## Effective electron mass and minimum direct gap of crystals that contain zinc

We calculated effective electron mass and minimum direct gap for 15 crystals that contain zinc with LDA, running SIESTA 5.4.2. The values follow. Before these calculations, all structures had been relaxed with PBEsol.

```
crystal             electron mass (mₑ)  minimum direct gap (eV)
Zn2CdHgTe4 (P3m1)                 0.04                     0.32
Zn3HgTe4 (P6_3mc)                 0.06                     0.74
ZnHgS2 (P3m1)                     0.07                     0.45
Zn4CdTe5 (R3m)                    0.07                     0.89
MgZn2Cd2Te5 (Imm2)                0.09                     1.06
MgZn3Te2Se2 (P3m1)                0.12                     0.76
Zn3PbTe4 (P6_3mc)                 0.15                     1.13
Zn4CdS5 (R3m)                     0.16                     1.63
MgZn2CdO4 (P3m1)                  0.16                     0.44
Mg6Zn2Te7Se (Imm2)                0.26                     0.42
MgZnGa4O8 (F-43m)                 0.26                     3.00
ZnBeGeSnP4 (I-4)                  0.42                     1.21
ZnSiO3 (Ibam)                     0.45                     3.63
ZrZnO3 (R3c)                      0.50                     3.85
ZnSnBi2O6 (R3)                    1.05                     3.20
```

Crystals with a larger minimum direct gap mostly have a larger effective electron mass as well. MgZn2Cd2Te5 and Mg6Zn2Te7Se go against this tendency. The minimum direct gap of MgZn2Cd2Te5 is 1.06 eV and that of Mg6Zn2Te7Se is 0.42 eV, but the effective electron mass of MgZn2Cd2Te5, 0.09 mₑ, is smaller than that of Mg6Zn2Te7Se, 0.26 mₑ. Effective electron mass values of 0.07 mₑ for Zn4CdTe5 and 0.16 mₑ for MgZn2CdO4 give another exception: the effective electron mass of Zn4CdTe5 is smaller, although its minimum direct gap is larger (0.89 eV against 0.44 eV).

These calculations do not show whether all of these crystals can be made, and some exist only on paper.